Calculations with PBE in GPAW yield the maximum gap near the Fermi level, maximum shift of a host atom and outward shift of the neighbours of 11 point defects in crystals that contain gallium, which the table collects.

```
crystal    crystal structure                                                defect  max. gap near the Fermi level (eV)  max. shift of a host atom (Å)  mean outward shift of neighbours (Å)
Ga7Te10                  R32            Te vacancy (site 5 of 5), cell of 33 atoms                               0.751                            0.9                                  -0.1
Al5GaAs6                Pmm2            Al vacancy (site 2 of 3), cell of 23 atoms                               1.249                            0.7                                   0.2
AlGaInAs3               Imm2  As vacancy (next to 2 Al and 2 In), cell of 29 atoms                               0.719                            0.6                                  -0.2
GaInAs2                P-4m2                          As vacancy, cell of 31 atoms                               0.451                            0.6                                  -0.1
AlGa5As6                C222           As vacancy (next to 4 Ga), cell of 23 atoms                               0.392                            0.5                                  -0.1
Al2Ga3As5               Imm2            As vacancy (site 2 of 3), cell of 29 atoms                               0.310                            0.4                                  -0.2
Ga2CdTe4                 I-4                          Cd vacancy, cell of 34 atoms                               0.993                            0.3                                  -0.3
CsGaS2                  C2/c                           S vacancy, cell of 31 atoms                               2.237                            0.3                                  -0.2
GaSe                       –            Se-on-Ga antisite, sheet, cell of 36 atoms                               0.563                            0.2                                   0.2
GaB2As3                 Imm2                   As-on-Ga antisite, cell of 30 atoms                               0.218                            0.2                                   0.1
GaAlAs2                   C2     Ga-on-Al antisite (site 1 of 2), cell of 36 atoms                               0.854                            0.0                                   0.0
```

The table shows no clear relation between outward shift of the neighbours and maximum shift of a host atom.